**Calculated distance to the site's neighbours and change in volume per atom for point defects in crystals that contain silicon**

What follows is a table of 11 point defects in crystals that contain silicon. For each, the distance to the site's neighbours and change in volume per atom come from calculations with MACE-MPA-0, carried out in MACE 0.3.16.

| crystal | crystal structure | defect | mean distance to neighbours (Å) | change in volume (%) |
|---|---|---|---|---|
| Si5Ge3 | Pm | C-doped, cell of 32 atoms | 2.05 | −3.68 |
| Si7SnC8 | Pm | 12.5% N | 1.95 | −0.98 |
| Si5Ge | Pm | 2.5% Ga | 2.41 | 0.42 |
| SiGeSn | Cm | Mg-doped, cell of 24 atoms | 2.63 | 0.43 |
| Si4GeC3 | Pm | 8.33% B | 1.97 | 0.48 |
| Si5Ge2 | R-3m | 25% Ga | 2.43 | 0.62 |
| SiC | zinc blende | Ga-doped, cell of 54 atoms | 2.01 | 0.73 |
| CoNi4Si10 | Immm | Zn-doped, cell of 30 atoms | 2.48 | 2.04 |
| Ni3PtSi4 | Pm | 8.33% Au | 2.66 | 2.17 |
| Co3NiSi8 | Cmmm | Au-doped, cell of 24 atoms | 2.54 | 4.02 |
| SiO2 | P6_322 | Fe-doped, cell of 36 atoms | 1.87 | 5.14 |

No crystal here exceeds Ni3PtSi4 with 8.33% Au in distance to the site's neighbours, which reaches 2.66 Å, and none falls below Fe-doped SiO2, at 1.87 Å. There is no evident pattern connecting the distance to the site's neighbours with the change in volume per atom among these crystals. If we separate the 3 crystals that contain carbon from the rest, the mean distance to the site's neighbours comes to 1.98 Å for that group and 2.38 Å for the others.